# Gap between filled and empty levels and outward shift of the neighbours across a set of point defects in crystals that contain selenium

The following table summarises calculated gap between filled and empty levels and outward shift of the neighbours for 15 point defects in crystals that contain selenium, obtained with PBE+D3(BJ) in the unnamed code.

| crystal | crystal structure | defect | gap between filled and empty levels (eV) | mean outward shift of neighbours (Å) |
|---|---|---|---|---|
| Mo2Se3S | P3m1 | Se-on-Mo antisite (next to 3 S and 3 Se), cell of 24 atoms | 0.000 | 0.09 |
| Ga3InTeSe3 | P3m1 | Te-on-In antisite, −0.75% biaxial strain in the (0001) plane, cell of 32 atoms | 0.000 | 0.20 |
| Bi3Sb3Te5Se4 | Cm | Bi-on-Te antisite (next to 1 Bi and 2 Sb), cell of 30 atoms | 0.000 | −0.11 |
| Ga2In2TeSe3 | Cm | In-on-Ga antisite (next to 1 Ga and 3 Se), +1% biaxial strain in the (100) plane, cell of 32 atoms | 0.217 | 0.16 |
| Zr3Se4S2 | P-3m1 | Se-on-Zr antisite (next to 6 Se), cell of 36 atoms | 0.285 | −0.04 |
| Hf2Se3S | P3m1 | S-on-Hf antisite (next to 6 Se), cell of 24 atoms | 0.320 | −0.10 |
| WSeS | P6_3mc | Se vacancy, cell of 23 atoms | 0.365 | −0.06 |
| GaIn3Se3S | P3m1 | Se-on-S antisite, cell of 32 atoms | 0.390 | 0.03 |
| Zr2Sn2Se5S3 | Cm | S-on-Se antisite (site 1 of 5), cell of 24 atoms | 0.396 | −0.02 |
| Mo2TeSe2S | P3m1 | Te-on-Se antisite (site 1 of 2), cell of 24 atoms | 0.457 | 0.04 |
| HfSeS | P3m1 | Se-on-S antisite, +1.5% biaxial strain in the (0001) plane, cell of 27 atoms | 0.593 | 0.03 |
| InSe | P6_3/mmc | Se vacancy, −4.5% biaxial strain in the (0001) plane, cell of 31 atoms | 0.612 | −0.27 |
| Al2TeSe | R3m | Se-on-Te antisite, cell of 52 atoms | 1.011 | −0.09 |
| Ga3InSeS3 | P3m1 | In-on-Ga antisite (site 1 of 3), cell of 32 atoms | 1.101 | 0.14 |
| SiSe2 | Ibam | Se vacancy, cell of 47 atoms | 1.497 | −0.05 |

The gap between filled and empty levels and the outward shift of the neighbours do not appear to be related in any consistent way for these crystals.